### Table of band gap and effective electron mass for a set of crystals that contain chlorine

For 15 crystals that contain chlorine, the band gap and effective electron mass have been calculated with PBE, using the unnamed code. The results are collected in the table below.

```
crystal	structure	band gap (eV)	electron mass (mₑ)
Rb2PtBr3Cl3	R3m	1.603	0.71
Rb2SnBrCl5	I4mm	2.167	0.54
CsCuAuCl3	Ama2	1.116	1.12
Na3LiH8Cl4O4	C2/m	5.049	0.46
Na3CuCl4	P-43m	1.792	0.43
Cs2AlCuCl6	Fm-3m	0.639	0.30
SrMgCl4	Cmc2_1	4.898	0.39
Sr2SiN2Cl2	C2/m	2.649	0.46
CsAu3PCl	P3m1	0.586	0.16
SrPb2Cl6	I4/mmm	2.007	1.01
NaLiH4Cl2O2	Cmcm	5.121	0.47
Rb2SnBr3Cl3	Fmm2	1.683	0.47
Cs2SnI3BrCl2	Cm	0.751	0.39
PbCl2	rutile	3.107	0.63
CsAgAuCl3	Ama2	2.012	0.99
```

Of the crystals in the table, NaLiH4Cl2O2 has the largest band gap, at 5.121 eV, and CsAu3PCl the smallest, at 0.586 eV. For these crystals, effective electron mass and band gap appear to vary independently of each other. Taking separately the 3 crystals that contain sodium, one obtains a mean band gap of 3.987 eV. The other crystals give a mean of 1.935 eV.